# Volume per atom and density of states near the Fermi level for a set of crystals that contain lanthanum

Listed here are the volume per atom and density of states near the Fermi level of 8 crystals that contain lanthanum. All values were obtained from AM05 calculations run in Quantum ESPRESSO.

```json
[
  {"crystal": "LaSc2", "structure": "cubic Laves", "volume per atom (Å³)": 29.3, "DOS within 0.2 eV of the Fermi level (states/eV per atom)": 3.512},
  {"crystal": "LaMg", "structure": "CsCl type", "volume per atom (Å³)": 30.2, "DOS within 0.2 eV of the Fermi level (states/eV per atom)": 0.994},
  {"crystal": "LaMg2", "structure": "cubic Laves", "volume per atom (Å³)": 27.5, "DOS within 0.2 eV of the Fermi level (states/eV per atom)": 0.940},
  {"crystal": "La3InC", "structure": "Pm-3m", "volume per atom (Å³)": 27.8, "DOS within 0.2 eV of the Fermi level (states/eV per atom)": 0.755},
  {"crystal": "LaTe", "structure": "rock salt", "volume per atom (Å³)": 32.7, "DOS within 0.2 eV of the Fermi level (states/eV per atom)": 0.702},
  {"crystal": "LaZn5", "structure": "P6/mmm", "volume per atom (Å³)": 17.2, "DOS within 0.2 eV of the Fermi level (states/eV per atom)": 0.378},
  {"crystal": "LaAl2Ge2", "structure": "P-3m1", "volume per atom (Å³)": 22.0, "DOS within 0.2 eV of the Fermi level (states/eV per atom)": 0.359},
  {"crystal": "LaH2", "structure": "fluorite", "volume per atom (Å³)": 14.7, "DOS within 0.2 eV of the Fermi level (states/eV per atom)": 0.309}
]
```

The smallest volume per atom is obtained for LaH2 (14.7 Å³) and the largest volume per atom for LaTe (32.7 Å³). A higher density of states near the Fermi level mostly goes together with a larger volume per atom in this table. An exception is found for LaSc2 and LaTe: LaSc2 has the higher density of states near the Fermi level of the two (3.512 states/eV per atom against 0.702 states/eV per atom), yet its volume per atom is smaller (29.3 Å³ against 32.7 Å³).